### Crystals of three elements: degree of spin polarisation near the Fermi level and density of states near the Fermi level

This table holds calculated degree of spin polarisation near the Fermi level and density of states near the Fermi level for 10 crystals of three elements. The method was r2SCAN, and the program was GPAW. The mean atomic mass was not computed in these runs. It is set by the composition.

| crystal | degree of spin polarisation (%) | DOS within 0.2 eV of the Fermi level (states/eV per atom) | mean atomic mass (u) |
|---|---|---|---|
| MnInCo2 (Heusler) | 57 | 1.02 | 71.9 |
| LaCoO3 (cubic perovskite) | 81 | 0.82 | 49.2 |
| Cs2MoBr6 (Fm-3m) | 100 | 0.72 | 93.5 |
| HfCo3P2 (P6/mmm) | 48 | 0.63 | 69.5 |
| In2FeF4 (I4/mmm) | 91 | 0.57 | 51.6 |
| Mg2FeBr6 (Fm-3m) | 79 | 0.44 | 64.9 |
| Al4Co2Ni (Cm) | 24 | 0.37 | 40.6 |
| HfCo3C (Pm-3m) | 15 | 0.32 | 73.5 |
| Al4Co2Pt (Cm) | 22 | 0.30 | 60.1 |
| BaCuO2 (Pmma) | 21 | 0.28 | 58.2 |

A higher density of states near the Fermi level usually goes with a higher degree of spin polarisation near the Fermi level in this table. MnInCo2 goes against this. Its density of states near the Fermi level is higher than that of In2FeF4 (1.02 states/eV per atom against 0.57 states/eV per atom). Yet its degree of spin polarisation near the Fermi level is lower (57 % against 91 %). Top of the range in degree of spin polarisation near the Fermi level: Cs2MoBr6, 100 %. Bottom: HfCo3C, 15 %.